# Crystals that contain sulfur: calculated minimum direct gaps

For 8 crystals that contain sulfur, the minimum direct gaps given below were computed with GPAW at the HSE06@PBE level. Prior to these calculations, all structures had been relaxed using PBEsol. The mean atomic mass requires no calculation and is obtained from the chemical formula.

| crystal | mean atomic mass (u) | minimum direct gap (eV) |
|---|---|---|
| GaInS3 (Cc) | 56.14 | 2.310 |
| BaPbS2 (R-3m) | 102.16 | 2.470 |
| Sr3Nb4Pb3S16 (C2/m) | 68.04 | 2.637 |
| Mg3Se2S (P3m1) | 43.82 | 3.612 |
| NaYSO (P3m1) | 39.99 | 4.895 |
| CdZnS2 (P6_3mc) | 60.48 | 2.428 |
| Cd2HgSe2S (Imm2) | 102.57 | 1.002 |
| Mg3ZnS4 (P-6m2) | 33.32 | 2.666 |

- The minimum direct gap ranges from 1.002 eV for Cd2HgSe2S to 4.895 eV for NaYSO.
- With some exceptions, the crystals with a higher mean atomic mass show a smaller minimum direct gap.
- A counterexample is given by BaPbS2 and GaInS3. With a mean atomic mass of 102.16 u, BaPbS2 exceeds GaInS3 (56.14 u) in this respect, but its minimum direct gap, 2.470 eV, is larger than the 2.310 eV found for GaInS3.